Refractive index at 193 nm, reflectance at 589 nm and minimum direct gap in crystals that contain oxygen from calculations

This table lists the refractive index at 193 nm, reflectance at 589 nm and minimum direct gap of 6 crystals that contain oxygen. The values were calculated with MS1 in VASP. The atomic positions and cells were relaxed with HSE06 beforehand.

| crystal | structure | refractive index at 193 nm | reflectance at 589 nm (%) | minimum direct gap (eV) |
|---|---|---|---|---|
| ZrGe2SnO6 | P4/mmm | 1.4 | 26.65 | 1.8 |
| SiSn6O8 | F-43m | 1.5 | 21.25 | 1.9 |
| ZrSnPb2O6 | P4/mmm | 2.3 | 20.14 | 2.7 |
| SiPb6O8 | F-43m | 1.4 | 17.91 | 2.6 |
| SiGe6O8 | F-43m | 2.1 | 14.33 | 3.0 |
| Sr2ZrSnO6 | P4/mmm | 2.7 | 11.71 | 3.6 |

Of all crystals in the table, Sr2ZrSnO6 has the largest minimum direct gap, at 3.6 eV. ZrGe2SnO6 has the smallest minimum direct gap, at 1.8 eV. Most crystals with a larger minimum direct gap show a lower reflectance at 589 nm. This does not have to hold for every pair. One exception can be seen when ZrSnPb2O6 is compared with SiPb6O8. ZrSnPb2O6 has the larger minimum direct gap, 2.7 eV against 2.6 eV. But its reflectance at 589 nm is higher, 20.14 % against 17.91 %. In the series SiGe6O8 3.0 eV, SiSn6O8 1.9 eV, SiPb6O8 2.6 eV, one element is replaced by the next one down its group. The minimum direct gap rises at some steps and falls at others.